Table 1 gives calculated values of volume per atom and minimum direct gap for 14 crystals of space group P6_3mc. The calculations used AM05 and were run in SIESTA 5.4.2. The mean atomic mass is not a calculated result. It follows directly from the chemical formula.

```
crystal   volume per atom (Å³)  minimum direct gap (eV)  mean atomic mass (u)
TiSiC2                  11.689                    1.198                    25
MgS                     23.313                    3.407                    28
KMgAs                   33.114                    0.463                    46
ZrC                     16.001                    0.659                    52
MgZnSe2                 25.193                    1.721                    62
SnC                     16.272                    1.017                    65
CdS                     24.707                    1.302                    72
KSnAs                   31.824                    0.451                    78
MgCd2Se3                28.412                    1.178                    81
MgCd2Te3                34.952                    1.185                   105
ZnCdTe2                 31.855                    0.852                   108
ZnSnTe2                 36.291                    0.768                   110
HgZnTe2                 32.040                    0.168                   130
ZnPbTe2                 36.922                    0.946                   132
```

The data show a tendency for the volume per atom and the mean atomic mass to move together. A crystal with a larger volume per atom mostly has a higher mean atomic mass. KMgAs runs against this tendency when compared with CdS. Its volume per atom is larger, with 33.114 Å³ as opposed to 24.707 Å³. Its mean atomic mass, however, is lower, with 46 u as opposed to 72 u. The comparison of MgS with ZrC gives a further counterexample. Although MgS has a larger volume per atom than ZrC (23.313 Å³ against 16.001 Å³), its mean atomic mass is lower (28 u against 52 u).